The table lists 7 point defects in crystals that contain nickel together with their maximum shift of a host atom and defect formation energy. All values were calculated with PET-OMat-S in UPET 0.3.1.

| crystal | crystal structure | defect | max. shift of a host atom (Å) | defect formation energy (eV) |
|---|---|---|---|---|
| Co4NiSi10 | C2/m | Si vacancy (site 5 of 5), cell of 29 atoms | 0.214 | 2.00 |
| NiMoP2 | P6_3/mmc | Ni interstitial, cell of 33 atoms | 0.295 | 0.84 |
| Ni6SiGe | P4/mmm | Ni-on-Ge antisite, cell of 32 atoms | 0.025 | 1.54 |
| TiNiSn | half-Heusler | Sn vacancy, cell of 23 atoms | 0.047 | 4.35 |
| Zr2Ni | I4/mcm | H interstitial, cell of 25 atoms | 0.050 | -0.47 |
| Al4Ni | I4/m | Ni vacancy, cell of 29 atoms | 0.121 | 1.41 |
| Ni | fcc | N interstitial, cell of 28 atoms | 0.076 | 0.62 |

For the Ni interstitial in NiMoP2 the maximum shift of a host atom is 0.295 Å, the largest value in the table. For the Ni-on-Ge antisite in Ni6SiGe it is 0.025 Å, the smallest value. Plotting the defect formation energy against the maximum shift of a host atom would give a scattered picture. In this table the two show no clear connection.